## Lattice parameter c, band gap on the k-point mesh and maximum atomic spin moment of crystals of space group C2 that contain germanium

Using PBE+U as implemented in VASP, we computed the lattice parameter c, band gap on the k-point mesh and maximum atomic spin moment of 12 crystals of space group C2 that contain germanium, and the table shows them side by side. A gap below 0.1 eV counts as zero.

| crystal | c (Å) | gap on the k-point mesh (eV) | max. spin moment of an atom (μB) |
|---|---|---|---|
| Ca8VGe2O14 | 7.049 | 1.83 | 1.0 |
| V3GeO8 | 4.838 | 0.66 | 1.2 |
| Ba3Ni2Ge4O14 | 5.407 | 0.77 | 1.8 |
| RbNiGe3O8 | 7.582 | 2.14 | 2.1 |
| RbCoGe3O8 | 7.682 | 1.80 | 3.0 |
| SrFe3Ge4O12 | 5.522 | 1.49 | 3.8 |
| K2Fe4GeO9 | 6.117 | 2.41 | 4.2 |
| CsFeGe3O8 | 7.582 | 3.13 | 4.2 |
| Ba3Fe2Ge4O14 | 5.380 | 2.25 | 4.3 |
| Sr3Fe2Ge4O14 | 5.245 | 2.34 | 4.3 |
| CaFe2GeO6 | 5.544 | 2.46 | 4.3 |
| SrEu3Si2Ge6 | 6.696 | 0.00 | 6.8 |

- Set against each other, the lattice parameters c and band gaps on the k-point mesh of these crystals scatter without a clear pattern.
- The lattice parameter c of Ba3Ni2Ge4O14 is 5.407 Å, almost that of Ba3Fe2Ge4O14, 5.380 Å. Their band gaps on the k-point mesh, 0.77 eV and 2.25 eV, are clearly apart.
- Across the table, lattice parameters c run from 4.838 Å for V3GeO8 to 7.682 Å for RbCoGe3O8.